**Crystals of space group R3m and their calculated volume per atom and formation energy**

For 10 crystals of space group R3m, I calculated the volume per atom and formation energy with rVV10, using the unnamed code. The values are collected below.

| crystal | volume per atom (Å³) | formation energy (eV/atom) |
|---|---|---|
| ScInGeS4 | 22.672 | −1.042 |
| ScGeSbS4 | 23.021 | −0.949 |
| Sc2GeTe4 | 30.248 | −0.841 |
| SrSnTeSe2 | 31.021 | −0.776 |
| GeSnTeSe | 29.272 | −0.291 |
| GeBi2Te4 | 34.135 | −0.180 |
| Ge2BiSbTe5 | 32.886 | −0.129 |
| AuBiPCl | 26.825 | −0.117 |
| CdSiTe2Se | 27.182 | −0.045 |
| GeSn5C4 | 19.076 | 0.756 |

Of the crystals listed, GeSn5C4 has the highest formation energy, at 0.756 eV/atom, while ScInGeS4 has the lowest, at −1.042 eV/atom. The volume per atom and the formation energy vary largely independently of each other in these data. The 3 crystals that contain scandium have a mean formation energy of −0.944 eV/atom, against −0.112 eV/atom for the others.